The data set covers 8 crystals of four elements. Their densities of states near the Fermi level are computed values, from LDA calculations run in GPAW 26.7.0 with local orbitals. The calculations use structures previously relaxed with a different method, PBE+D3(BJ). The column giving mean atomic mass is obtained from each formula and is not an outcome of the calculations.

```
crystal	DOS within 0.2 eV of the Fermi level (states/eV per atom)	mean atomic mass (u)
InB3AsN3 (Pmm2)	0.190	33.0
ZrHfTe2Se2 (Pm)	0.218	113.8
TaBiSe2S2 (Cm)	0.266	102.0
ZrTiTeSe3 (Pm)	0.305	83.9
Y2BBr2N (Cm)	0.332	60.4
TaPbPCl (P3m1)	0.361	113.6
ZrHfTiTe6 (P3m1)	0.376	120.4
TaSnSeS3 (P3m1)	0.443	79.1
```

Within this table, density of states near the Fermi level and mean atomic mass show no clear relationship. Of the crystals listed, InB3AsN3 has the lowest density of states near the Fermi level (0.190 states/eV per atom) and TaSnSeS3 the highest (0.443 states/eV per atom). Of the crystals in the table, 3 contain tantalum. Their mean density of states near the Fermi level is 0.357 states/eV per atom, whereas the others average 0.284 states/eV per atom.